For 8 crystals that contain aluminium, the band gaps were calculated with revPBE+D3(BJ) using CP2K 2026.2. The results are collected in the following table. The crystal structures had been relaxed with LDA beforehand. No calculation is involved in the mean atomic mass, which is fixed by the chemical formula.

| crystal | structure | mean atomic mass (u) | band gap (eV) |
|---|---|---|---|
| AlIn6Sb7 | I-4m2 | 112.0 | 0.15 |
| AlIn6P7 | I-4m2 | 66.6 | 1.09 |
| Al7Ga | R-3m | 32.3 | 0.00 |
| MgAl7 | R-3m | 26.6 | 0.00 |
| AlN | zinc blende | 20.5 | 3.40 |
| AlN | NiAs type | 20.5 | 5.03 |
| AlN | wurtzite | 20.5 | 4.41 |
| AlN | Pa-3 | 20.5 | 2.39 |

In general, the mean atomic mass is lower where the band gap is larger. A counterexample is provided by AlIn6P7 and MgAl7. The former has the larger band gap, 1.09 eV as opposed to 0.00 eV, but the higher mean atomic mass, 66.6 u as opposed to 26.6 u. Averaged over the 4 crystals that contain nitrogen, the band gap is 3.81 eV. The average for the other crystals is 0.31 eV.